For 7 magnesium vacancies I computed the maximum gap near the Fermi level and maximum shift of a host atom with PBEsol in VASP 6.6.1. The table gives the results.

```
crystal	crystal structure	defect	max. gap near the Fermi level (eV)	max. shift of a host atom (Å)
Mg2P2O7	C2/m	Mg vacancy, cell of 32 atoms	5.603	0.76
Ca2Mg4Bi3As	P3m1	Mg vacancy (site 1 of 4), cell of 29 atoms	0.280	0.28
Mg4ZnCdO6	P2/m	Mg vacancy (site 2 of 2), cell of 23 atoms	2.303	0.24
MgZn2O3	I-4m2	Mg vacancy, cell of 29 atoms	1.473	0.21
MgZnO2	R-3m	Mg vacancy, cell of 27 atoms	2.672	0.18
MgS	wurtzite	Mg vacancy, cell of 35 atoms	3.062	0.08
Mg3ZnSe4	R-3m	Mg vacancy (site 1 of 2), cell of 31 atoms	0.735	0.08
```

The maximum shift of a host atom and the maximum gap near the Fermi level do not appear to be related in any clear way here. Taking the 4 crystals that contain oxygen separately, I get a mean maximum gap near the Fermi level of 3.013 eV. The other crystals average 1.359 eV.